Density and mean nearest-neighbour distance of crystals of space group P6_3/mmc

We calculate the density and mean nearest-neighbour distance of 13 crystals of space group P6_3/mmc. We use PBE and run the calculations in Quantum ESPRESSO. The table below shows the results. The mean atomic mass is not a calculated result. It follows from the formula alone.

| crystal | density (g/cm³) | mean atomic mass (u) | mean nearest-neighbour distance (Å) |
|---|---|---|---|
| Cd2Bi | 8.87 | 144.60 | 3.11 |
| BaAgAs | 6.26 | 106.71 | 2.96 |
| AsTe | 5.23 | 101.26 | 2.89 |
| Pd2Pb | 12.01 | 140.01 | 2.88 |
| Pd | 11.46 | 106.42 | 2.79 |
| ScTlS2 | 5.54 | 78.36 | 2.76 |
| NaLiSe2 | 3.33 | 46.97 | 2.67 |
| TaSi | 8.30 | 104.52 | 2.50 |
| Li3P | 1.47 | 12.95 | 2.47 |
| CoSi | 4.85 | 43.51 | 2.24 |
| RuWN2 | 12.76 | 78.23 | 2.15 |
| LiNbO2 | 5.63 | 32.96 | 2.13 |
| V4AlC3 | 5.28 | 33.35 | 2.12 |

Li3P shows the lowest density, 1.47 g/cm³. RuWN2 shows the highest, 12.76 g/cm³. The mean atomic mass and the density tend to rise together. A higher mean atomic mass usually goes with a higher density.

An exception is BaAgAs against RuWN2. Its mean atomic mass is higher (106.71 u against 78.23 u), yet its density is lower (6.26 g/cm³ against 12.76 g/cm³). Compare the volumes per atom: 28.295 Å³ for BaAgAs and 10.177 Å³ for RuWN2. The extra room in BaAgAs more than offsets its heavier atoms. That is why BaAgAs is the less dense crystal. The mean density is 3.48 g/cm³ for the 3 crystals that contain lithium and 8.06 g/cm³ for all others. A similar mean atomic mass does not mean a similar density. ScTlS2 has 78.36 u and RuWN2 has 78.23 u, but the density is 5.54 g/cm³ for ScTlS2 and 12.76 g/cm³ for RuWN2.